Band gaps of crystals of two elements

The following table gives calculated band gaps for 13 crystals of two elements. The calculations used HSE06 and were carried out in Quantum ESPRESSO. The structures used here were first relaxed with rev-vdW-DF2. The tabulated values were then calculated on those fixed structures. The mean atomic mass follows from the formula, so it does not depend on the method used.

```
crystal           mean atomic mass (u)  band gap (eV)
BN (NiAs type)                      12           2.53
BN (P-6m2)                          12           5.67
BN (wurtzite)                       12           6.64
BN (zinc blende)                    12           5.91
BN (Fmm2)                           12           4.60
BN (P6_3/mmc)                       12           4.78
SiC (P-6m2)                         20           2.42
AlN (P-6m2)                         20           2.86
CrCl3 (R-3)                         40           3.61
MnCl2 (fluorite)                    42           4.01
IF3 (Cmc2_1)                        46           3.25
MoS2 (P6_3/mmc)                     53           1.42
HfS2 (P6_3/mmc)                     81           0.71
```

The band gap spans a range from 0.71 eV for HfS2 up to 6.64 eV for BN (wurtzite). In most rows, a higher mean atomic mass is paired with a smaller band gap. Treat this as a tendency, not a rule. When MnCl2 and BN (NiAs type) are compared, the tendency is reversed: MnCl2 has the higher mean atomic mass, 42 u against 12 u, yet its band gap is larger, 4.01 eV against 2.53 eV. Averaged over the 6 crystals that contain boron, the band gap is 5.02 eV, compared with 2.61 eV for the remaining crystals.